### Table of single layers with minimum direct gap, ionisation energy and electron affinity

For 10 single layers I calculated the minimum direct gap, ionisation energy and electron affinity with PBE0@PBE, using GPAW, and collected the results in the table below. The crystal structures were relaxed beforehand with PBEsol, not with the method used for these values.

```
crystal  minimum direct gap (eV)  ionisation energy (eV)  electron affinity (eV)
WMoSe4                       2.8                    5.74                   2.973
WMoS4                        3.1                    6.40                   3.312
GaSBr                        3.2                    7.27                   4.208
WMoO4                        3.2                    7.21                   4.641
WO2                          3.4                    7.01                   4.167
InI3                         3.6                    7.32                   3.868
Pb3SO6                       4.5                    7.07                   2.633
SnO2                         5.6                   10.08                   4.977
LiIO4                        5.9                   10.21                   4.660
CdCl2                        6.2                    9.30                   3.133
```

Of all the entries, WMoSe4 has the smallest minimum direct gap (2.8 eV), while CdCl2 has the largest (6.2 eV). There is a general tendency for the minimum direct gap to be larger when the ionisation energy is higher, but it is a tendency, not a strict rule. GaSBr and Pb3SO6 go against the trend. The ionisation energy is higher for GaSBr (7.27 eV versus 7.07 eV), but the minimum direct gap of GaSBr (3.2 eV) is smaller than that of Pb3SO6 (4.5 eV).